Results for crystals that contain selenium: band gaps

The band gaps in this table rest on calculations with r2SCANh in VASP and cover 12 crystals that contain selenium. A separate method, r2SCAN, supplies the relaxed crystal structures used here. Unlike the other columns, the mean atomic mass follows directly from the formula, not from the calculations.

```
crystal      structure  mean atomic mass (u)  band gap (eV)
Ca5MgSe6            Cm                  58.2          4.052
CaMg5Se6            Cm                  53.0          3.821
Zn3Cd2Se2S3        R3m                  67.5          2.339
BeCdSe2          P-4m2                  69.8          2.575
ScAgSe2          I-42d                  77.7          2.521
Zn2Cd2SeS3         R3m                  66.3          1.524
Cd4Se3S           P3m1                  89.8          1.694
Hg2SeS            P3m1                 128.1          0.196
CdHgTeSe            Pm                 129.9          0.488
Mg2SeS            P3m1                  39.9          4.094
TlBiSe2         I4/mcm                 142.8          0.845
Zn2SeS            P3m1                  60.4          2.726
```

Mg2SeS shows the largest band gap in the table, at 4.094 eV, while Hg2SeS shows the smallest band gap, at 0.196 eV. A larger band gap generally goes along with a lower mean atomic mass in this table, although the trend is not strict.

One exception involves ScAgSe2 and Zn2Cd2SeS3. The band gap of ScAgSe2 (2.521 eV) exceeds that of Zn2Cd2SeS3 (1.524 eV), while its mean atomic mass (77.7 u) is higher than that of Zn2Cd2SeS3 (66.3 u). Averaged over the 3 crystals that contain magnesium, the band gap is 3.989 eV. The remaining crystals average 1.656 eV.